Computed outward shift of the neighbours, defect formation energy and maximum shift of a host atom of point defects in crystals that contain niobium

For 9 point defects in crystals that contain niobium, we calculated the outward shift of the neighbours, defect formation energy and maximum shift of a host atom with PBEsol, using the unnamed plane-wave code. The results are collected in the table.

| crystal | crystal structure | defect | mean outward shift of neighbours (Å) | defect formation energy (eV) | max. shift of a host atom (Å) |
|---|---|---|---|---|---|
| NbP | I4_1md | Nb-on-P antisite, +1% biaxial strain in the (001) plane, cell of 36 atoms | 0.11 | 6.775 | 0.21 |
| Nb2O5 | – | O vacancy (site 4 of 5), sheet, cell of 27 atoms | 0.37 | 5.073 | 0.38 |
| NbAsP | C2/m | As-on-Nb antisite, cell of 36 atoms | 0.09 | 3.863 | 0.24 |
| TiTaNbO6 | C2/m | Ta-on-Ti antisite, cell of 36 atoms | 0.00 | 1.182 | 0.24 |
| Nb2Al3Ni | P6_3/mmc | Al-on-Ni antisite, cell of 36 atoms | 0.12 | 1.040 | 0.13 |
| HfNbC2 | P4/mmm | Nb-on-Hf antisite, cell of 32 atoms | -0.02 | 0.732 | 0.02 |
| TaNbW2 | P2/m | Nb-on-W antisite, cell of 32 atoms | 0.02 | 0.162 | 0.03 |
| Ta3NbC4 | Cmmm | Nb-on-Ta antisite (site 1 of 2), cell of 32 atoms | 0.01 | 0.082 | 0.01 |
| TiNbAl2Ru4 | R-3m | Ti-on-Nb antisite, cell of 32 atoms | -0.01 | -0.345 | 0.02 |

As a tendency, a crystal with a higher defect formation energy also has a larger maximum shift of a host atom. One exception is the Nb-on-P antisite in NbP, whose defect formation energy of 6.775 eV is higher than the 3.863 eV of the As-on-Nb antisite in NbAsP, whilst its maximum shift of a host atom, 0.21 Å, is smaller than 0.24 Å.